For 10 sheets that contain tellurium, I computed the band gap, electron affinity and ionisation energy with VASP at the r2SCAN level, and the results are collected in the following table. Before these calculations, I relaxed the crystal structures with rev-vdW-DF2.

```
crystal	form	band gap (eV)	electron affinity (eV)	ionisation energy (eV)
WTe2	turned 180°, Te over W	1.13	3.6	4.8
WMoTe4	single layer	1.20	3.7	4.9
MoTe2	parallel, Te over Te	1.17	3.8	5.0
GeSnSb4Te8	single layer	0.69	4.1	4.8
GeBi2Te4	2 layers	0.85	4.1	5.0
SnSb2Te4	single layer	0.83	4.2	5.0
GeSb2Te4	2 layers	0.40	4.2	4.6
PbSb2Te4	single layer	1.03	4.2	5.2
CrSiTe3	2 layers	0.72	4.5	5.2
CrGeTe3	2 layers	0.62	4.6	5.2
```

Among these crystals, the band gap reaches its maximum of 1.20 eV for WMoTe4 and its minimum of 0.40 eV for GeSb2Te4. Where one crystal has a larger band gap than another, its electron affinity is in most cases smaller.

PbSb2Te4 does not fit this tendency: its band gap is larger than that of GeSnSb4Te8 (1.03 eV against 0.69 eV), yet its electron affinity is larger (4.2 eV against 4.1 eV). Crystals that contain germanium, of which there are 4, average 0.64 eV in band gap, while the others average 1.01 eV.